# Surface energy, mean nearest-neighbour distance and electron affinity computed for films with (11-20) faces

The table lists the surface energy, mean nearest-neighbour distance and electron affinity of 9 films with (11-20) faces, as calculated with r2SCAN in the unnamed plane-wave code.

| crystal | crystal structure | film | surface energy (J/m²) | mean nearest-neighbour distance (Å) | electron affinity (eV) |
|---|---|---|---|---|---|
| Y3AlN4(11-20) | R-3m | 6.7 Å | 1.786 | 2.0889 | 1.714 |
| MgO(11-20) | wurtzite | 5.0 Å | 1.570 | 1.9177 | 2.196 |
| BaMg2As2(11-20) | P-3m1 | 6.7 Å | 0.777 | 2.7601 | 2.901 |
| MgZn2Cd2Te5(11-20) | R3m | 4.5 Å | 0.241 | 2.6451 | 3.030 |
| Pb5Te3Se2(11-20) | R-3m | 8.9 Å | 0.275 | 2.9615 | 3.641 |
| ZnCdSeS(11-20) | R3m | 6.0 Å | 0.365 | 2.4121 | 3.826 |
| Zn3Hg2S5(11-20) | R3m | 5.9 Å | 0.361 | 2.3318 | 4.085 |
| Al4Sb3As(11-20) | R3m | 6.4 Å | 0.685 | 2.5771 | 4.882 |
| Li2NbBiO6(11-20) | R-3 | 5.3 Å | 0.977 | 1.9377 | 5.357 |

Where the surface energy is higher, the mean nearest-neighbour distance is usually smaller. An exception is BaMg2As2(11-20): its surface energy is higher than that of Zn3Hg2S5(11-20) (0.777 J/m² against 0.361 J/m²), yet its mean nearest-neighbour distance is larger (2.7601 Å against 2.3318 Å). For the 3 crystals that contain zinc, the surface energy averages 0.322 J/m². The remaining crystals average 1.012 J/m². Y3AlN4(11-20) has the highest surface energy of the table, 1.786 J/m², and MgZn2Cd2Te5(11-20) the lowest, 0.241 J/m².